### Calculated energy above the bulk and density of states near the Fermi level of single layers

The table lists the energy above the bulk and density of states near the Fermi level of 12 single layers, calculated with PBE+D3(BJ) in GPAW.

```
crystal	energy above the bulk (J/m²)	DOS within 0.2 eV of the Fermi level (states/eV per atom)
TaNbTe2Se2	0.624	0.85
AgSiF6	0.325	0.65
Ni3P3TeCl3	0.542	0.56
HfSbCl	0.407	0.54
CdPtSb3	0.849	0.47
TiTaSe2S2	0.555	0.46
Nb4FeSe8	0.615	0.42
Y2BBr2N	0.252	0.34
YCI	0.282	0.28
As2TeC2	0.729	0.25
GaAuS2	0.458	0.19
AuBiAsBr	0.423	0.14
```

AuBiAsBr sits at the bottom of the density of states near the Fermi level range with 0.14 states/eV per atom, and TaNbTe2Se2 at the top with 0.85 states/eV per atom. The table shows no clear relation between energy above the bulk and density of states near the Fermi level. TaNbTe2Se2 and Nb4FeSe8 have nearly the same energy above the bulk, 0.624 J/m² and 0.615 J/m², but their density of states near the Fermi level differs clearly, 0.85 states/eV per atom against 0.42 states/eV per atom. For the 3 crystals that contain selenium, the mean density of states near the Fermi level comes to 0.58 states/eV per atom. The other crystals average 0.38 states/eV per atom.